**Single layers compared by band gap, electron affinity and ionisation energy**

Listed here are 10 single layers with their band gap, electron affinity and ionisation energy, all calculated at the HSE06 level using Quantum ESPRESSO 7.5. The geometries used here come from an earlier relaxation with PBE.

```
crystal  band gap (eV)  electron affinity (eV)  ionisation energy (eV)
H3OF               9.0                   1.394                  10.395
H3BrO              6.4                   1.964                   8.316
MgI2               4.9                   2.544                   7.396
MnI2               3.5                   3.336                   6.796
CrPS4              2.2                   4.489                   6.689
ZrPtS4             1.6                   5.001                   6.636
AlP                3.2                   2.602                   5.820
B4P3N              2.2                   3.490                   5.649
BP                 1.4                   4.056                   5.439
Si5C3              2.0                   3.134                   5.120
```

The band gap generally runs against the electron affinity: where one is larger, the other is usually smaller. The tendency does not hold for CrPS4 against Si5C3: the electron affinity is larger for CrPS4 (4.489 eV against 3.134 eV), whereas its band gap is larger (2.2 eV against 2.0 eV).